# Calculated bulk modulus and density of crystals of two elements

Using SIESTA at the vdW-DF2 level, we calculated the bulk modulus and density of 11 crystals of two elements. The table summarizes the results.

```
crystal    structure  bulk modulus (GPa)  density (g/cm³)
CsCl       rock salt                  23             3.35
KCl        rock salt                  23             1.96
RbCl       rock salt                  23             2.77
Li3Zn          Fm-3m                  24             2.25
Li3Cd          Fm-3m                  26             3.07
CaTe     zinc blende                  29             3.09
NaCl       rock salt                  30             2.10
Li3Ag          Fm-3m                  32             3.18
Li3Au          Fm-3m                  37             5.70
ScN        rock salt                 176             4.03
AlN        rock salt                 210             3.81
```

With 5.70 g/cm³, Li3Au shows the highest density. KCl shows the lowest, with 1.96 g/cm³. Crystals with a higher density tend to have a higher bulk modulus as well. The trend does not hold for CsCl and NaCl. Although the density of CsCl is higher (3.35 g/cm³ versus 2.10 g/cm³), its bulk modulus, 23 GPa, is lower than that of NaCl, 30 GPa. Going down the group for the varied element, the density changes direction along the way (NaCl 2.10 g/cm³, KCl 1.96 g/cm³, RbCl 2.77 g/cm³, CsCl 3.35 g/cm³). For the 4 crystals that contain chlorine, the density averages 2.54 g/cm³, compared with 3.59 g/cm³ for the rest.